Point defects in crystals that contain titanium: change in volume per atom and distance to the site's neighbours

The change in volume per atom and distance to the site's neighbours shown here for 7 point defects in crystals that contain titanium were not measured but calculated, with r2SCAN as implemented in the unnamed plane-wave code.

```
crystal,crystal structure,defect,change in volume (%),mean distance to neighbours (Å)
TiO2,C2/m,12.5% N,1.73,1.887
MgTi2O5,Cmcm,"Cu-doped, cell of 48 atoms",0.07,2.110
Ti4AlN3,P6_3/mmc,4.17% S,1.58,2.245
PbTiO3,P4mm,"Hf-doped, cell of 40 atoms",-0.69,2.251
HfTi7Si8,Pm,3.12% Al,0.41,2.636
TiCoSi,P-62m,"Bi-doped, cell of 27 atoms",3.90,2.684
TiSi2,Fddd,6.25% Mg,0.91,2.770
```

Among these crystals, TiO2 with 12.5% N had the smallest distance to the site's neighbours (1.887 Å) and TiSi2 with 6.25% Mg the largest (2.770 Å). For these crystals, the change in volume per atom was not a useful guide to the distance to the site's neighbours, as the two showed no clear relation. A mean distance to the site's neighbours of 2.697 Å was found for the 3 crystals that contain silicon, and one of 2.123 Å for the rest.